# Volume per atom and density for a set of crystals that contain zirconium

We report the volume per atom and density of 9 crystals that contain zirconium. The values were obtained from PET-OMAD-S calculations in UPET 0.3.1. Unlike the other columns, the mean atomic mass was not calculated but taken from the formula.

```
crystal     structure  mean atomic mass (u)  volume per atom (Å³)  density (g/cm³)
CaZrIr6Si4     P6/mmm                 116.4                 15.70             12.3
ZrGeTe         P4/nmm                  97.2                 21.09              7.7
Zr3Hf2NbN6       P3m1                  67.3                 11.37              9.8
BaZr3Pb2O9       Amm2                  64.6                 14.51              7.4
ZrHfSnO6         P3m1                  53.8                 10.80              8.3
ZrNb2N3         P-3m1                  53.2                 10.88              8.1
Zr3SnO8           R-3                  43.4                 11.44              6.3
ZrWH2O6           R-3                  37.3                  9.05              6.8
ZrTi3O8          P2/m                  30.2                 10.90              4.6
```

In most cases, the crystals with the larger volume per atom also have the higher mean atomic mass. Zr3SnO8 and ZrHfSnO6 run against this tendency. Zr3SnO8 has the larger volume per atom of the two (11.44 Å³ against 10.80 Å³), yet its mean atomic mass is lower (43.4 u against 53.8 u). Separating the 5 crystals that contain oxygen from the rest gives mean volume per atom values of 11.34 Å³ and 14.76 Å³, respectively. The largest volume per atom in the table belongs to ZrGeTe, at 21.09 Å³, and the smallest volume per atom to ZrWH2O6, at 9.05 Å³.